## The electronic permittivity and estimated Vickers hardness of crystals of space group P3m1

The following table gathers calculated electronic permittivity and estimated Vickers hardness for 10 crystals of space group P3m1. The calculations were performed in VASP at the PBE level.

| crystal | electronic relative permittivity | estimated Vickers hardness (GPa) |
|---|---|---|
| AlGa2P3 | 9.758 | 7.51 |
| Si5SnC6 | 7.582 | 23.44 |
| GaAlN2 | 5.158 | 16.92 |
| AlGa2N3 | 5.486 | 16.32 |
| Al2InP3 | 8.931 | 6.14 |
| AlGaInN3 | 7.963 | 12.27 |
| Al3AsP2 | 8.567 | 6.73 |
| Al2AsP | 8.808 | 6.34 |
| Si4SnC5 | 7.626 | 22.74 |
| Ga3AlN4 | 5.546 | 16.34 |

There is a general tendency for the electronic permittivity to be lower in those crystals whose estimated Vickers hardness is higher. Compare Si4SnC5 with AlGa2N3. With 22.74 GPa against 16.32 GPa, Si4SnC5 has a higher estimated Vickers hardness, yet its electronic permittivity of 7.626 is higher than the 5.486 of AlGa2N3. Another case of this kind concerns AlGa2P3 and Al2AsP. Although the estimated Vickers hardness of AlGa2P3 is higher (7.51 GPa, as opposed to 6.34 GPa for Al2AsP), its electronic permittivity is higher, namely 9.758 against 8.808.